# Change in volume per atom, density of states near the Fermi level and distance to the site's neighbours of point defects in crystals that contain selenium

The table below lists the change in volume per atom, density of states near the Fermi level and distance to the site's neighbours of 14 point defects in crystals that contain selenium, calculated with LDA in CP2K 2026.2.

```
crystal      crystal structure                                             defect  change in volume (%)  DOS within 0.4 eV of the Fermi level (states/eV per atom)  mean distance to neighbours (Å)
TiMoSe4                  P-6m2                                           6.25% As                 −0.86                                                       0.44                             2.52
ZrTiSe4                   P2/m  6.25% Bi, −1.5% biaxial strain in the (100) plane                  1.58                                                       0.41                             2.94
Bi3Se4                    R-3m                          S-doped, cell of 28 atoms                 −0.69                                                       0.39                             2.98
TiMo3Te5Se3               P3m1                         As-doped, cell of 36 atoms                 −0.23                                                       0.35                             2.52
TiSeS                     P3m1                                           8.33% Sb                  0.29                                                       0.35                             2.81
TiMoSeS3                  P3m1                         Sb-doped, cell of 24 atoms                  3.68                                                       0.34                             2.91
MoSnSe4                  P-6m2                         Sb-doped, cell of 24 atoms                  1.11                                                       0.33                             2.75
MoTeSe                  Pmn2_1                                           12.5% As                 −2.29                                                       0.33                             2.53
TiSe2                CdI2 type                                            5.56% P                 −1.15                                                       0.30                             2.40
ZrSe3                   P2_1/m                                           12.5% La                  3.63                                                       0.29                             2.99
ZrGeSeS3                  P3m1                                            16.7% P                 −2.12                                                       0.28                             2.60
VMoSe3S                   P3m1    16.7% P, −1% biaxial strain in the (0001) plane                 −5.14                                                       0.24                             2.27
GeSeS                    P-3m1                                           12.5% In                  1.62                                                       0.24                             2.64
MoSnSe2S2                 P3m1                         Sb-doped, cell of 24 atoms                  3.63                                                       0.21                             2.80
```

Start with the extremes: the density of states near the Fermi level is highest for TiMoSe4 with 6.25% As, at 0.44 states/eV per atom, and lowest for Sb-doped MoSnSe2S2, at 0.21 states/eV per atom. There is no clear tendency between density of states near the Fermi level and distance to the site's neighbours among these crystals. Mean density of states near the Fermi level: 0.28 states/eV per atom for the 6 crystals that contain sulfur, 0.35 states/eV per atom for all others.